Films that contain iron compared by maximum atomic spin moment, density of states near the Fermi level and work function

This table holds maximum atomic spin moment, density of states near the Fermi level and work function for 7 films that contain iron. The values come from LDA calculations in SIESTA 5.4.2. Crystal structures come from a prior relaxation with PBEsol.

```json
[
  {"crystal": "MnFeNi2(110)", "crystal structure": "Pmmm", "film": "4.0 Å", "max. spin moment of an atom (μB)": 3.578, "DOS within 0.2 eV of the Fermi level (states/eV per atom)": 1.0, "work function (eV)": 4.637},
  {"crystal": "FeNi3(311)", "crystal structure": "Cu3Au type", "film": "6.3 Å", "max. spin moment of an atom (μB)": 3.086, "DOS within 0.2 eV of the Fermi level (states/eV per atom)": 1.1, "work function (eV)": 4.587},
  {"crystal": "Fe2Co(100)", "crystal structure": "Fmmm", "film": "7.0 Å", "max. spin moment of an atom (μB)": 2.993, "DOS within 0.2 eV of the Fermi level (states/eV per atom)": 1.1, "work function (eV)": 3.849},
  {"crystal": "FeNiB(110)", "crystal structure": "Fmmm", "film": "5.3 Å", "max. spin moment of an atom (μB)": 2.807, "DOS within 0.2 eV of the Fermi level (states/eV per atom)": 0.8, "work function (eV)": 4.617},
  {"crystal": "Fe3Co(100)", "crystal structure": "Pmma", "film": "5.9 Å", "max. spin moment of an atom (μB)": 2.769, "DOS within 0.2 eV of the Fermi level (states/eV per atom)": 0.9, "work function (eV)": 4.905},
  {"crystal": "Fe2MoB4(001)", "crystal structure": "Immm", "film": "18.8 Å", "max. spin moment of an atom (μB)": 1.550, "DOS within 0.2 eV of the Fermi level (states/eV per atom)": 0.6, "work function (eV)": 4.766},
  {"crystal": "NbFeCoSi(110)", "crystal structure": "F-43m", "film": "4.1 Å", "max. spin moment of an atom (μB)": 0.000, "DOS within 0.2 eV of the Fermi level (states/eV per atom)": 0.9, "work function (eV)": 4.191}
]
```

The largest maximum atomic spin moment belongs to MnFeNi2(110), the smallest to NbFeCoSi(110). The maximum atomic spin moment tends to be larger where the density of states near the Fermi level is higher.

Compare Fe2Co(100) and MnFeNi2(110): the density of states near the Fermi level is 1.1 states/eV per atom against 1.0 states/eV per atom, the maximum atomic spin moment 2.993 μB against 3.578 μB, so Fe2Co(100) combines a higher density of states near the Fermi level with a maximum atomic spin moment that is smaller. The maximum atomic spin moment averages 3.157 μB over the 3 crystals that contain nickel and 1.828 μB over all others.